The table lists 20 crystals of space group Cmmm with their density and volume per atom, calculated with PBE in the unnamed code. The mean atomic mass is not a calculated result. It follows from the formula.

```
crystal   density (g/cm³)  mean atomic mass (u)  volume per atom (Å³)
W2C3                 12.5                 80.74                  10.7
AlCu3                 7.2                 54.41                  12.6
Al3BN2                2.6                 19.96                  12.8
TiMoSi4               5.1                 42.69                  13.9
Nb2Si2O               6.1                 51.60                  14.1
ZrZnN                 6.6                 56.87                  14.3
PN                    2.1                 22.49                  17.6
Al5As                 3.2                 34.97                  17.9
ScAl3                 2.9                 31.48                  18.1
SnH2                  3.5                 40.24                  18.9
WSi2                  6.6                 80.00                  20.0
Be3S5                 1.9                 23.42                  20.4
Si5Te                 3.4                 44.67                  21.7
BaSi2C2               3.2                 43.50                  22.6
Hf5PbO2               9.1                141.46                  26.0
GeSn3Se4              5.8                 93.08                  26.6
Sr2B3                 2.6                 41.53                  27.0
MgCdSe                4.1                 71.90                  29.3
Hg                    8.5                200.59                  39.2
Cs                    1.6                132.91                 135.2
```

Density: maximum for W2C3 (12.5 g/cm³), minimum for Cs (1.6 g/cm³). Crystals with a higher density mostly have a higher mean atomic mass as well. Against the tendency, the mean atomic mass of TiMoSi4 is lower than that of Cs (42.69 u against 132.91 u), although TiMoSi4 has the higher density (5.1 g/cm³ against 1.6 g/cm³). Although the atoms of Cs are heavier on average than those of TiMoSi4, its density is lower. The volume per atom is 135.2 Å³ for Cs and 13.9 Å³ for TiMoSi4, and since density is mean atomic mass over volume per atom, the larger volume explains the result.